Computed formation energy, mean nearest-neighbour distance and density of selected crystals of space group R-3 that contain oxygen

Listed are 9 crystals of space group R-3 that contain oxygen together with their formation energy, mean nearest-neighbour distance and density. The values were calculated in SevenNet with SevenNet-l3i5. The mean atomic mass in the table is not a result of the calculations but follows directly from the chemical formula.

```
crystal    formation energy (eV/atom)  mean atomic mass (u)  mean nearest-neighbour distance (Å)  density (g/cm³)
LiSbO3                         −1.691                 35.34                               2.0246              5.0
Li8SnO6                        −1.865                 18.01                               1.9510              3.3
Ti2SnPbO6                      −2.141                 51.76                               2.0014              5.4
CdTiO3                         −2.269                 41.65                               1.9676              5.6
Ba2LaRuO6                      −2.374                 61.06                               2.1931              6.3
Sr2TaBiO6                      −2.545                 66.12                               2.1465              7.2
La2AlBiO6                      −2.689                 60.98                               2.0829              7.2
MgSiO3                         −2.692                 20.08                               1.8299              3.7
Sr2ScTaO6                      −3.207                 49.71                               2.1292              6.1
```

- Of all entries, the mean nearest-neighbour distance is largest for Ba2LaRuO6 and smallest for MgSiO3, the values being 2.1931 Å and 1.8299 Å respectively.
- For most pairs of crystals in the table, the one with the higher mean atomic mass also has the larger mean nearest-neighbour distance.
- An exception is Ti2SnPbO6 compared with LiSbO3: its mean atomic mass is higher, 51.76 u against 35.34 u, yet its mean nearest-neighbour distance, 2.0014 Å, is smaller than the 2.0246 Å of LiSbO3.